# Films that contain indium: maximum atomic spin moment and density of states near the Fermi level

The maximum atomic spin moment and density of states near the Fermi level shown here were calculated for 6 films that contain indium with GPAW 26.7.0 at the PBEsol level.

| crystal | crystal structure | film | max. spin moment of an atom (μB) | DOS within 0.2 eV of the Fermi level (states/eV per atom) |
|---|---|---|---|---|
| InFe2Sb(100) | P2_1 | 10.0 Å | 2.303 | 0.767 |
| Hf2Ti9In(0001) | – | 7 Å, Hf at the surface | 0.383 | 1.718 |
| MnInCu4(10-10) | P6_3mc | 12.7 Å | 3.825 | 0.400 |
| MnAlInCo(110) | – | 8 Å, In at the surface | 2.554 | 0.812 |
| MnInNi2(110) | Heusler | 8.4 Å | 3.616 | 0.680 |
| MgMn2InGe2(100) | – | 8 Å, In at the surface | 2.800 | 0.628 |

Crystals with larger maximum atomic spin moments mostly have lower densities of states near the Fermi level. Compare MnAlInCo(110) and InFe2Sb(100). With 2.554 μB, the maximum atomic spin moment of MnAlInCo(110) is larger than the 2.303 μB of InFe2Sb(100), yet its density of states near the Fermi level, 0.812 states/eV per atom, is higher than 0.767 states/eV per atom. No crystal in the table exceeds the density of states near the Fermi level of Hf2Ti9In(0001), 1.718 states/eV per atom, and none falls below that of MnInCu4(10-10), 0.400 states/eV per atom.